Below you find the formation energy and mean nearest-neighbour distance for 14 crystals that contain sulfur. The numbers are calculated values. We used PET-OMat-S in UPET.

| crystal | formation energy (eV/atom) | mean nearest-neighbour distance (Å) |
|---|---|---|
| Cd2TeS (P4/mmm) | -0.31 | 2.91 |
| Tl3AsS3 (R3m) | -0.32 | 2.62 |
| Be4CdSe4S (Imm2) | -0.76 | 2.26 |
| BaLa3As3S (P-6m2) | -1.43 | 2.98 |
| Zn4CdS5 (P3m1) | -0.76 | 2.37 |
| Zn3Pb3Se4S2 (P4mm) | -0.40 | 2.55 |
| SnPb2Te2S (Cm) | -0.39 | 2.98 |
| ZnIn3Se3S (Pm-3m) | -0.42 | 2.87 |
| LiVS2 (R-3m) | -1.07 | 2.43 |
| Sr3Rh2S7 (I4/mmm) | -1.02 | 2.56 |
| FeHS2 (Cmcm) | -0.21 | 1.95 |
| Mg2Zn4SeS5 (P3m1) | -0.97 | 2.39 |
| CdAg2SiSe2S2 (C2) | -0.41 | 2.35 |
| LiIrS2 (P-3m1) | -0.76 | 2.47 |

The formation energy and the mean nearest-neighbour distance do not follow each other in any clear way in this set.